Using the unnamed code, rVV10 calculations were carried out for 9 crystals of space group R3. The table holds their calculated volume per atom, lattice parameter c and minimum direct gap.

| crystal | volume per atom (Å³) | c (Å) | minimum direct gap (eV) |
|---|---|---|---|
| Hf3SeS5 | 23.294 | 17.80 | 1.46 |
| Zr3SeS5 | 23.635 | 17.74 | 1.26 |
| GaAsP2S6 | 23.245 | 19.51 | 1.26 |
| Sn3SeS5 | 24.184 | 17.66 | 0.98 |
| GaAsP2Se6 | 26.175 | 19.95 | 0.83 |
| Cd2AsPSe6 | 26.047 | 20.17 | 0.81 |
| GaAsP2Te6 | 31.197 | 20.70 | 0.50 |
| PtIClO8 | 14.808 | 22.28 | 0.40 |
| Mo3Te5Se | 26.062 | 20.91 | 0.32 |

The lattice parameter c mostly fell as the minimum direct gap rose across the table. Hf3SeS5 (minimum direct gap 1.46 eV, lattice parameter c 17.80 Å) and Sn3SeS5 (minimum direct gap 0.98 eV, lattice parameter c 17.66 Å) did not fit: the crystal with the larger minimum direct gap had the larger lattice parameter c. Across the table, the minimum direct gap ranged from 0.32 eV for Mo3Te5Se to 1.46 eV for Hf3SeS5.

Not all of these crystals are necessarily obtainable in practice, and some are purely hypothetical. Calculations of this kind did not settle that question.